### Point defects in crystals that contain silicon, calculated maximum atomic spin moment and maximum gap near the Fermi level

The maximum atomic spin moment and maximum gap near the Fermi level shown here for 10 point defects in crystals that contain silicon are calculated values. GPAW 26.7.0 was used, with r2SCAN as the method.

| crystal | crystal structure | defect | max. spin moment of an atom (μB) | max. gap near the Fermi level (eV) |
|---|---|---|---|---|
| BeSiAs2 | I-42d | As vacancy, cell of 31 atoms | 0.1 | 0.30 |
| SiP | – | Si-on-P antisite (site 1 of 3), sheet, cell of 36 atoms | 0.3 | 1.07 |
| Si3Ge3N8 | P31c | N vacancy (next to 1 Ge and 2 Si), cell of 27 atoms | 0.2 | 1.22 |
| Si5GeN8 | R-3m | C-doped, cell of 28 atoms | 0.2 | 1.46 |
| BaSi6N8 | Imm2 | 12.5% C | 0.2 | 2.37 |
| Hf2SiGeO8 | I-4 | Nb-doped, cell of 24 atoms | 0.8 | 2.62 |
| SnSiO4 | Cmmm | Si vacancy, cell of 23 atoms | 0.4 | 3.03 |
| Al2SiO5 | P-1 | Pb-doped, cell of 32 atoms | 0.3 | 3.36 |
| HfSiO4 | I4_1/amd | 25% Al | 0.1 | 5.75 |
| Cs2SiF6 | Fm-3m | B-doped, cell of 36 atoms | 0.1 | 7.51 |

No clear relation between maximum gap near the Fermi level and maximum atomic spin moment is seen in this table. The largest maximum gap near the Fermi level in the table is found for B-doped Cs2SiF6 (7.51 eV), the smallest for the As vacancy in BeSiAs2 (0.30 eV).